The table lists Fermi velocity and mean nearest-neighbour distance for 14 crystals of two elements, calculated with AM05 in SIESTA 5.4.2.

```
crystal  structure  mean Fermi velocity (×10⁵ m/s)  mean nearest-neighbour distance (Å)
NiH      rock salt                           4.302                               1.8329
NbC      rock salt                           8.240                               2.2245
NiSi2     fluorite                           6.702                               2.3334
LiGe          Immm                           6.498                               2.4872
NiRu2        P-3m1                           3.641                               2.5863
AlCu          R-3m                           9.512                               2.5872
CoBi     NiAs type                           3.786                               2.6406
TiMo          Cmmm                           4.567                               2.6494
LiZn          R-3m                           9.820                               2.6578
CoAu          R-3m                           3.068                               2.6744
HgS      rock salt                           5.258                               2.7332
AuSn     NiAs type                          11.707                               2.8254
LaSb     rock salt                           5.380                               3.2331
SrLa     CsCl type                           2.712                               3.7976
```

Sorting by Fermi velocity leaves the mean nearest-neighbour distance without a clear pattern. The Fermi velocity is highest for AuSn, at 11.707 ×10⁵ m/s, and lowest for SrLa, at 2.712 ×10⁵ m/s.